Each of the 10 crystals that contain cadmium in the table has been treated with PBEsol in the unnamed code, and the density, effective electron mass and band gap given there are the results of these calculations.

| crystal | structure | density (g/cm³) | electron mass (mₑ) | band gap (eV) |
|---|---|---|---|---|
| Cd5TeSe4 | I-4m2 | 5.7 | 0.04 | 0.369 |
| Mg2CdHg2Te5 | C222_1 | 5.9 | 0.06 | 0.598 |
| CdRh2O4 | spinel | 7.6 | 0.50 | 0.750 |
| Cd2As3I | C2/c | 6.1 | 0.25 | 0.754 |
| Zn3CdS2O2 | Amm2 | 4.9 | 0.15 | 0.850 |
| BeCd4Se5 | I-4 | 5.6 | 0.09 | 0.948 |
| Mg2Cd2TeS3 | Pm | 4.0 | 0.18 | 1.115 |
| Ca3Zn2CdSe3S3 | P31m | 3.5 | 0.15 | 1.530 |
| CaMg2ZnCd2S6 | Cm | 3.3 | 0.21 | 2.071 |
| ZnCdSi2O6 | R3 | 5.6 | 0.32 | 3.000 |

Within this set, CdRh2O4 shows the highest density and CaMg2ZnCd2S6 the lowest. A larger band gap generally goes along with a lower density in this table.

Counter to this trend, the band gap of ZnCdSi2O6 (3.000 eV) is larger than that of Mg2Cd2TeS3 (1.115 eV), and yet the density of ZnCdSi2O6 (5.6 g/cm³) is higher than that of Mg2Cd2TeS3 (4.0 g/cm³). A further exception is provided by CdRh2O4 and Cd5TeSe4. Although CdRh2O4 has the larger band gap (0.750 eV against 0.369 eV), its density is higher than that of Cd5TeSe4 (7.6 g/cm³ against 5.7 g/cm³). The 4 crystals that contain sulfur have a mean density of 3.9 g/cm³, compared with 6.1 g/cm³ for the rest.